**Formation energy, band gap and lattice parameter a of crystals of space group P-4m2 that contain arsenic**

The table below has 6 crystals of space group P-4m2 that contain arsenic in it. The columns are formation energy, band gap and lattice parameter a. None of it is measured. It all comes from PBE+D3(BJ) runs in CP2K.

```
crystal	formation energy (eV/atom)	band gap (eV)	a (Å)
Al4As3P	-0.4762	1.41	3.973
GaAlAs2	-0.3598	1.03	4.021
Ga4As3P	-0.3399	0.63	3.986
Ga2SbAs	-0.1903	0.00	4.192
In4As3P	-0.1869	0.00	4.297
ZnSnAs2	-0.1220	0.00	4.184
```

Here's a series where just one element moves down its group: Al4As3P 1.41 eV, Ga4As3P 0.63 eV, In4As3P 0.00 eV. Each step lowers the band gap. The band gap and the formation energy mostly pull in opposite directions. The crystals with the larger band gap tend to have the lower formation energy. Measured band gaps are usually larger than those from PBE+D3(BJ).